Listed are 16 crystals that contain vanadium with their formation energy and mean nearest-neighbour distance, as calculated in VASP with r2SCAN. The mean atomic mass was derived from the formula alone.

```
crystal,structure,formation energy (eV/atom),mean atomic mass (u),mean nearest-neighbour distance (Å)
Ti2NbVO8,Pmmm,-3.053,30.6,1.97
Ti2VCN2,I4mm,-1.434,31.1,2.08
Ti5VN6,C2/m,-1.849,31.2,2.09
VMnCuF6,P4_2nm,-2.660,31.5,2.00
TaV3O10,P1,-2.617,35.3,1.75
TaV6N7,R-3,-1.190,41.8,1.95
TaVO5,I4mm,-2.598,44.6,1.80
TaVO5,Cmmm,-2.557,44.6,1.83
Zr2VWO8,Cmmm,-3.032,45.4,1.98
VCoSi,half-Heusler,-0.542,46.0,2.33
TiVWC2,R3m,-0.567,61.3,2.09
V2Pb3O7,I4/mmm,-1.928,69.6,2.11
Hf2VC3,P2/m,-0.861,74.0,2.22
Ta2VN3,R32,-1.345,75.8,2.17
Ta3VC4,Pmmm,-0.664,80.2,2.18
ScHfV2W2,Imm2,0.037,115.5,2.78
```

- Where the mean nearest-neighbour distance was larger, the formation energy was mostly higher too.
- Against this tendency, V2Pb3O7 had a larger mean nearest-neighbour distance than TaV6N7 (2.11 Å and 1.95 Å) but a lower formation energy (−1.928 eV/atom and −1.190 eV/atom).
- The highest formation energy was found for ScHfV2W2, at 0.037 eV/atom. The lowest formation energy was that of Ti2NbVO8, at −3.053 eV/atom.
- Of the crystals listed, 6 contain oxygen. Their mean formation energy was −2.631 eV/atom, that of the others −1.107 eV/atom.